Minimum direct gap and effective hole mass in crystals of space group Cmcm

The following table gives minimum direct gap and effective hole mass for 7 crystals of space group Cmcm. Each value is a calculated one. The method is PBE+D3(BJ), and the program is VASP 6.6.1.

| crystal | minimum direct gap (eV) | hole mass (mₑ) |
|---|---|---|
| NaGaBr4 | 3.5 | 2.03 |
| LiNbSe2O7 | 2.5 | 1.11 |
| PbGeO3 | 1.9 | 1.21 |
| NaPBr4 | 1.6 | 1.48 |
| NbAuSe2O7 | 0.8 | 2.19 |
| K2AuF5 | 0.7 | 3.02 |
| AgAuS | 0.5 | 0.13 |

The minimum direct gap is largest for NaGaBr4, at 3.5 eV. It is smallest for AgAuS, at 0.5 eV. The minimum direct gap and the effective hole mass appear unrelated in this table.